The lattice parameter a and density of crystals of space group P-3m1 that contain tellurium

What follows is a set of 13 crystals of space group P-3m1 that contain tellurium, with the lattice parameter a and density of each worked out by calculation with rev-vdW-DF2 in VASP.

```
crystal,a (Å),density (g/cm³)
GeTeSe,3.7087,6.210
VTeSe,3.4495,6.264
In4GeTe6S,4.2231,6.278
InGe2SbTe5,4.2380,6.293
ZrTiTe4,3.8398,6.419
In4GeTe7,4.3056,6.498
In2GeBi2Te7,4.3360,6.988
Ga2Pb2Te5,4.2987,7.343
WMoTe3S,3.4410,8.223
TaMoTe4,3.6037,8.343
HfWTe3S,3.6048,8.425
ReTeS,3.2570,9.221
Pt3Te2Se4,3.8878,9.654
```

The lattice parameter a and the density show no clear relation to each other here. For lattice parameter a, In2GeBi2Te7 sits at the upper end of the table with 4.3360 Å and ReTeS at the lower end with 3.2570 Å.